Below are 10 point defects in crystals that contain tin with their change in volume per atom and density of states near the Fermi level. All values are calculated, with r2SCAN in the unnamed code.

```
crystal      crystal structure                      defect  change in volume (%)  DOS within 0.4 eV of the Fermi level (states/eV per atom)
Ge2Sn2C                     Cm                    8.33% In                  -0.4                                                       0.11
SiGe3Sn2                  P3m1                    12.5% In                  -0.3                                                       0.12
NiCuPd4Sn2                Pmmm                      25% Pt                   0.3                                                       0.38
SnSb2Te2S2                R-3m                      25% Ag                  -2.2                                                       0.31
Ni3Cu3Sn2                   Pm                      25% Cd                  -0.5                                                       0.52
CoSn2                   I4/mcm  Rh-doped, cell of 24 atoms                   1.2                                                       0.47
Y2Al3SiSn                   Cm  As-doped, cell of 28 atoms                  -1.8                                                       0.27
Cu2AuPd6Sn3               Pmmm                    12.5% Ga                   0.8                                                       0.43
SiGe5Sn4                  Imm2                       5% Sb                   0.5                                                       0.10
MgAu2Sn2Pb                 R3m                    7.14% Ge                  -0.6                                                       0.38
```

In this table the largest change in volume per atom belongs to Rh-doped CoSn2, with 1.2 %, and the smallest change in volume per atom to SnSb2Te2S2 with 25% Ag, with -2.2 %. Sorting the crystals by change in volume per atom does not bring their density of states near the Fermi level into any recognisable order.